The band gaps of crystals that contain zinc as calculated

The band gaps shown in the table for 15 crystals that contain zinc are not measured but computed, using r2SCAN+D3(BJ) as implemented in VASP. It should be kept in mind that the geometries come from a prior relaxation with PBE+D3(BJ). The mean atomic mass requires no calculation of the crystal at all, since it follows from the formula.

| crystal | structure | mean atomic mass (u) | band gap (eV) |
|---|---|---|---|
| Zn2Sn2Te3Se3 | Cm | 99 | 0.000 |
| ZnCuS2 | P-6m2 | 48 | 0.000 |
| Zn2N | R-3m | 48 | 0.000 |
| Zn2Cd3Sn3O8 | P4mm | 60 | 0.000 |
| ZnCu3O4 | P4mm | 40 | 0.000 |
| ZnPbTeSe | Pmm2 | 120 | 0.000 |
| Zn3Cu3S5O | P3m1 | 47 | 0.000 |
| Zn2NCl | P3m1 | 45 | 0.294 |
| Zn2AsI | P3m1 | 83 | 0.741 |
| ZnSnO2 | P4mm | 54 | 1.717 |
| ZnSe | wurtzite | 72 | 1.952 |
| ZnSe | P4/nmm | 72 | 1.991 |
| ZnCdCl4 | C2/m | 53 | 4.306 |
| Mg2ZnCdCl8 | P-1 | 42 | 4.824 |
| Mg2ZnCl6 | C2/m | 36 | 5.365 |

For this set of crystals, the mean atomic mass and the band gap vary largely independently of one another. The 4 crystals that contain chlorine have a mean band gap of 3.697 eV, compared with 0.582 eV for the remaining ones. A close similarity in mean atomic mass does not guarantee one in band gap. ZnSnO2 (54 u) and ZnCdCl4 (53 u) are a case in point, with a band gap of 1.717 eV and 4.306 eV.